The table below holds the gap between filled and empty levels and maximum shift of a host atom of 13 point defects in crystals that contain zinc, obtained from PBEsol calculations performed in VASP.

| crystal | crystal structure | defect | gap between filled and empty levels (eV) | max. shift of a host atom (Å) |
|---|---|---|---|---|
| Zn2TeSe | R3m | Se interstitial, +0.5% biaxial strain in the (0001) plane, cell of 29 atoms | 0.9 | 1.29 |
| HfZn4SiO8 | I-4 | Zn interstitial, cell of 29 atoms | 1.1 | 1.20 |
| ZnHgTeSe | R3m | Te-on-Zn antisite, cell of 28 atoms | 0.1 | 0.68 |
| Zn3SeS2 | C222_1 | S vacancy (site 2 of 2), cell of 23 atoms | 1.7 | 0.67 |
| MgZn2S3 | P3m1 | S vacancy (next to 4 Zn), cell of 23 atoms | 1.5 | 0.62 |
| Zn2CdTe3 | P3m1 | F interstitial, cell of 25 atoms | 0.0 | 0.54 |
| Zn2CdHgSe4 | P3m1 | Hg interstitial, cell of 33 atoms | 0.0 | 0.50 |
| ZnIn4CdO8 | F-43m | O vacancy (next to 1 Cd and 3 In), cell of 27 atoms | 0.4 | 0.41 |
| ZnO | rock salt | Li interstitial, cell of 33 atoms | 0.0 | 0.32 |
| Zn2SeS | R3m | S-on-Zn antisite (next to 1 S and 3 Se), cell of 28 atoms | 1.3 | 0.31 |
| KZnBi | P4/nmm | Bi-on-Zn antisite, cell of 24 atoms | 0.0 | 0.22 |
| ZnCdSn2O6 | R3 | Sn-on-Zn antisite, cell of 40 atoms | 0.0 | 0.17 |
| MgZnSe2 | R3m | Mg-on-Zn antisite, cell of 28 atoms | 1.8 | 0.10 |

The Se interstitial in Zn2TeSe has the largest maximum shift of a host atom in the table at 1.29 Å, while the Mg-on-Zn antisite in MgZnSe2 has the smallest at 0.10 Å. Knowing the gap between filled and empty levels of a crystal in this table says little about its maximum shift of a host atom. For the 3 crystals that contain tellurium, the maximum shift of a host atom averages 0.84 Å, compared with 0.45 Å for the rest.